### The maximum gap near the Fermi level and change in volume per atom of point defects in crystals that contain sulfur

Here are the maximum gap near the Fermi level and change in volume per atom I calculated for 14 point defects in crystals that contain sulfur, using rev-vdW-DF2 as implemented in CP2K 2026.2.

| crystal | crystal structure | defect | max. gap near the Fermi level (eV) | change in volume (%) |
|---|---|---|---|---|
| KLuS2 | C2/m | 25% Hf, −1.5% biaxial strain in the (10-10) plane | 1.827 | −2.134 |
| WS2 | R3m | 14.3% V | 0.872 | −1.590 |
| ZrHfSnS6 | P3m1 | Se-doped, cell of 36 atoms | 0.789 | 0.769 |
| MoS2 | R3m | Ta-doped, cell of 36 atoms | 0.745 | −0.079 |
| CdHgS2 | Cm | 25% Bi | 0.681 | 1.791 |
| W2TeS3 | R3m | 8.33% Cl | 0.656 | 0.023 |
| WMoS4 | P-6m2 | Cl-doped, −1% biaxial strain in the (0001) plane, cell of 24 atoms | 0.646 | 0.174 |
| SnS2 | Fd-3m | Li-doped, cell of 24 atoms | 0.612 | −3.489 |
| Pb3SeS2 | I4/mmm | Cl-doped, cell of 30 atoms | 0.524 | 1.123 |
| ZrHfS4 | P2/m | As-doped, +2% biaxial strain in the (100) plane, cell of 24 atoms | 0.457 | −0.880 |
| Cd5HgSe5S | R3 | Li-doped, cell of 24 atoms | 0.456 | −2.051 |
| MoSeS | P6_3mc | P-doped, +1.5% biaxial strain in the (0001) plane, cell of 24 atoms | 0.416 | −1.440 |
| Pb3TeSeS | P3m1 | P-doped, cell of 24 atoms | 0.329 | −2.999 |
| PbS | rock salt | P-doped, cell of 32 atoms | 0.251 | −0.707 |

The largest maximum gap near the Fermi level belongs to KLuS2 with 25% Hf and the smallest maximum gap near the Fermi level belongs to P-doped PbS, with values of 1.827 eV and 0.251 eV. As far as this table goes, the change in volume per atom shows no clear dependence on the maximum gap near the Fermi level. Among the crystals that contain lead, of which there are 3, the mean maximum gap near the Fermi level comes to 0.368 eV. The other crystals have a mean of 0.742 eV.